## Crystals of three elements: minimum direct gap and effective electron mass

The table lists minimum direct gap and effective electron mass for 7 crystals of three elements, calculated with LDA in VASP 6.6.1. Relaxation of the structures had been done separately with r2SCAN+rVV10. The mean atomic mass follows directly from the composition and is not a calculation result.

| crystal | structure | minimum direct gap (eV) | electron mass (mₑ) | mean atomic mass (u) |
|---|---|---|---|---|
| SiHCl2 | P2_1/c | 4.297 | 1.623 | 25.00 |
| SnHCl2 | P2_1/c | 3.109 | 1.579 | 47.65 |
| PbHCl2 | P2_1/c | 1.235 | 0.773 | 69.78 |
| Y2Ge2Te5 | P-3m1 | 0.908 | 0.169 | 106.79 |
| Sn2SeS | Pmn2_1 | 0.866 | 0.210 | 87.11 |
| Mo4Te5S3 | Cm | 0.839 | 0.609 | 93.17 |
| Ge2TeSe | Pmc2_1 | 0.676 | 0.239 | 87.96 |

Crystals with a higher mean atomic mass tend to have a smaller minimum direct gap. Y2Ge2Te5 and Ge2TeSe do not follow this tendency. Y2Ge2Te5 has the higher mean atomic mass (106.79 u against 87.96 u), but its minimum direct gap is larger (0.908 eV against 0.676 eV).

Mean minimum direct gap: 2.880 eV for the 3 crystals that contain chlorine, 0.822 eV for the remaining ones. Of all entries, SiHCl2 shows the largest minimum direct gap (4.297 eV) and Ge2TeSe the smallest (0.676 eV).